**Calculated isotopically pure lattice thermal conductivity at 300 K, elastic constant C11 and Debye temperature of crystals that contain indium**

The table below gives the isotopically pure lattice thermal conductivity at 300 K, elastic constant C11 and Debye temperature of 9 crystals that contain indium. All values were calculated with PBEsol in VASP.

```
crystal             lattice thermal conductivity at 300 K, single isotopes (W/(m K))  C11 (GPa)  elastic Debye temperature (K)
ScAlInN3 (P3m1)                                                                    9      405.0                         695.45
YInN2 (I4_1/amd)                                                                   9      272.2                         514.53
Ga3InP4 (P-4m2)                                                                   45      149.5                         388.40
In3P2N (I-4m2)                                                                    23      139.6                         302.08
Ga2InP3 (P3m1)                                                                    38      139.6                         372.42
AlGa2InP4 (I-42m)                                                                 37      119.7                         402.78
Al3InP4 (I-42m)                                                                   25      119.6                         440.19
Al2InSb2As (I-4m2)                                                                10       98.1                         261.87
NaInSe2 (R-3m)                                                                     2       88.2                         253.69
```

No crystal in the table exceeds the Debye temperature of ScAlInN3, which is 695.45 K, and none falls below that of NaInSe2, which is 253.69 K. There is a tendency for the Debye temperature to be higher when the elastic constant C11 is higher. The tendency does not hold for In3P2N and Al3InP4. With 139.6 GPa against 119.6 GPa, In3P2N has the higher elastic constant C11, but with 302.08 K against 440.19 K, its Debye temperature is lower. Averaged over the 3 crystals that contain nitrogen, the Debye temperature is 504.02 K. The remaining crystals give a mean of 353.23 K.